**Computed volume per atom and density for crystals that contain arsenic**

Here are the calculated volume per atom and density of 8 crystals that contain arsenic. Method: PBEsol, run in Quantum ESPRESSO. Mean atomic masses come from the formulas, not from the calculations.

| crystal | structure | volume per atom (Å³) | mean atomic mass (u) | density (g/cm³) |
|---|---|---|---|---|
| AlGa2AsP2 | C222_1 | 21.016 | 50.5 | 4.0 |
| Al7InAs8 | P-3m1 | 18.729 | 56.4 | 5.0 |
| ZrCuSiAs | P4/nmm | 15.728 | 64.4 | 6.8 |
| GaIn4As3P2 | R3m | 25.978 | 81.6 | 5.2 |
| GaInAs2 | Pmn2_1 | 25.358 | 83.6 | 5.5 |
| GaTlAsP | Ima2 | 24.784 | 95.0 | 6.4 |
| OsAs2 | Pnnm | 16.894 | 113.4 | 11.1 |
| In5Sb4As | R3m | 33.233 | 113.6 | 5.7 |

Where the density is higher, the mean atomic mass is usually higher too. Compare ZrCuSiAs and GaInAs2. ZrCuSiAs has a higher density (6.8 g/cm³, against 5.5 g/cm³ for GaInAs2), but a lower mean atomic mass (64.4 u, against 83.6 u). GaInAs2 is less dense than ZrCuSiAs even with heavier atoms. Each atom takes up 25.358 Å³, against 15.728 Å³ in ZrCuSiAs. Density is the mean atomic mass over the volume per atom, so the extra room decides it. In density, AlGa2AsP2 sits at the bottom with 4.0 g/cm³. OsAs2 sits at the top with 11.1 g/cm³.